Computed work function and mean nearest-neighbour distance in films that contain zinc

Here you find 9 films that contain zinc with their work function and mean nearest-neighbour distance, all calculated with LDA using VASP 6.6.1.

| crystal | crystal structure | film | work function (eV) | mean nearest-neighbour distance (Å) |
|---|---|---|---|---|
| Li3Mg2Zn5(001) | – | 7 Å, Mg at the surface | 3.66 | 2.5729 |
| LiZn(001) | – | 7 Å, Li at the surface | 3.53 | 2.5510 |
| Zn3Al8Ga4Pt3(100) | – | 9 Å, Ga at the surface | 4.40 | 2.5072 |
| ZnSnSb2(110) | I-42d | 6.6 Å | 4.92 | 2.6474 |
| Zn3Al8In4Pt3(100) | – | 9 Å, In at the surface | 4.46 | 2.5546 |
| ZnAlAu4(110) | – | 9 Å, Zn at the surface | 5.16 | 2.6795 |
| Li3Zn5Ag2(001) | – | 7 Å, Ag at the surface | 4.43 | 2.5664 |
| Mg2ZnO3(100) | P2_1/m | 10.2 Å | 5.53 | 1.9651 |
| MgZnO2(010) | Cmmm | 7.7 Å | 5.26 | 1.8833 |

- Among these crystals, knowing the work function tells me little about the mean nearest-neighbour distance.
- The largest work function in the table belongs to Mg2ZnO3(100) (5.53 eV), the smallest to LiZn(001) (3.53 eV).
- The 3 crystals that contain lithium have a mean work function of 3.87 eV. For the others the mean is 4.96 eV.